## Table of effective electron mass and band gap for crystals of space group C2

This table gives the effective electron mass and band gap of 8 crystals of space group C2. The values come from PBEsol calculations run in Quantum ESPRESSO. The mean atomic mass follows directly from the formula of each crystal.

| crystal | electron mass (mₑ) | mean atomic mass (u) | band gap (eV) |
|---|---|---|---|
| NaLi4ReO6 | 1.83 | 27.75 | 2.311 |
| ZrTi2O6 | 1.24 | 31.44 | 3.782 |
| Zr3Ge3N8 | 0.60 | 43.12 | 1.514 |
| ScInSi2O7 | 0.52 | 29.81 | 3.648 |
| Si3Ge2SnN8 | 0.31 | 32.88 | 2.302 |
| AlAgAs2P2 | 0.24 | 57.77 | 0.888 |
| Mg3ZnHg2O6 | 0.12 | 52.96 | 0.336 |
| AlIn4SbAs2P2 | 0.03 | 81.98 | 0.329 |

The largest band gap in the table belongs to ZrTi2O6, at 3.782 eV. The smallest belongs to AlIn4SbAs2P2, at 0.329 eV. The mean atomic mass mostly falls as the band gap rises. Crystals with a larger band gap usually show a lower mean atomic mass. ZrTi2O6 and NaLi4ReO6 go against this tendency. ZrTi2O6 has the larger band gap of the two (3.782 eV against 2.311 eV). Yet its mean atomic mass is higher (31.44 u against 27.75 u).

Calculations of this kind do not show whether all of these crystals can be made. Some of them exist only on paper.